We start with 12 crystals of space group P4/mmm. Their basal-plane Drude plasma energy, electron–phonon coupling constant, mean nearest-neighbour distance and phonon-limited resistivity at 300 K were calculated with r2SCAN in the unnamed code, and the table shows the results.

```
crystal	basal-plane Drude plasma energy (eV)	electron–phonon coupling λ	mean nearest-neighbour distance (Å)	resistivity from phonons at 300 K (μΩ cm)
Lu2Y2O	3.4	0.8	2.6035	81.2
Ti2AlW	4.4	0.4	2.7367	25.2
Ti3Ru2Mo	5.9	0.4	2.6724	14.0
AlCuPt2	3.8	0.2	2.6434	10.9
NbCo2Rh	4.8	0.2	2.6114	10.2
CaCuO2	5.3	0.1	2.0588	6.5
Al3Co2Ru	4.7	0.2	2.4869	6.4
CuPt	7.1	0.3	2.6366	6.0
NbVMo2	7.9	0.3	2.7218	5.4
Ta2NbMo3	8.0	0.3	2.7840	5.0
TaW2Mo3	7.1	0.2	2.7415	4.9
TaMo3	7.4	0.2	2.7475	4.6
```

At one end of the range is Ta2NbMo3, whose basal-plane Drude plasma energy is highest in the table at 8.0 eV, and at the other end is Lu2Y2O, whose basal-plane Drude plasma energy is lowest, at 3.4 eV. If you sort the table by basal-plane Drude plasma energy, you will find that a higher basal-plane Drude plasma energy generally means a lower phonon-limited resistivity at 300 K. Not every pair follows this pattern. Compare Ti3Ru2Mo and Al3Co2Ru: Ti3Ru2Mo has the higher basal-plane Drude plasma energy, 5.9 eV to 4.7 eV, and still its phonon-limited resistivity at 300 K, 14.0 μΩ cm, is higher than the 6.4 μΩ cm of Al3Co2Ru. Comparing NbVMo2 with TaW2Mo3 gives another counterexample. The basal-plane Drude plasma energy of NbVMo2, at 7.9 eV, is higher than the 7.1 eV of TaW2Mo3, whereas its phonon-limited resistivity at 300 K, at 5.4 μΩ cm, is higher than the 4.9 μΩ cm found for TaW2Mo3. Taking the mean basal-plane Drude plasma energy of the 5 crystals that contain molybdenum gives 7.3 eV, and the same mean for all the others gives 4.8 eV.